Band gap, ionisation energy and electron affinity for a set of films that contain tellurium

The table lists 7 films that contain tellurium with their band gap, ionisation energy and electron affinity. We calculate all values with RPBE in SIESTA. We take the structures as relaxed with PBEsol.

```
crystal,crystal structure,film,band gap (eV),ionisation energy (eV),electron affinity (eV)
LiGaTe2(11-20),R3m,4.3 Å,2.35,5.67,3.32
CdHgTeSe(11-20),R3m,4.5 Å,1.87,5.25,3.38
Mg5TeS4(11-20),R-3m,3.8 Å,2.11,4.98,2.86
ZnCdHgTe3(100),Imm2,6.7 Å,1.53,4.94,3.41
ReMoTe2S2(110),Imm2,10.0 Å,0.20,4.45,4.25
GeTe(11-20),R3m,12.5 Å,0.63,4.34,3.71
KAg2SbTe4(100),I-42m,18.3 Å,0.48,4.31,3.83
```

KAg2SbTe4(100) shows the lowest ionisation energy, 4.31 eV. LiGaTe2(11-20) shows the highest, 5.67 eV. The ionisation energy and the band gap tend to rise together. A higher ionisation energy usually goes with a larger band gap. An exception is CdHgTeSe(11-20) against Mg5TeS4(11-20): CdHgTeSe(11-20) has the higher ionisation energy of the two (5.25 eV against 4.98 eV), yet its band gap of 1.87 eV is smaller than that of Mg5TeS4(11-20) (2.11 eV).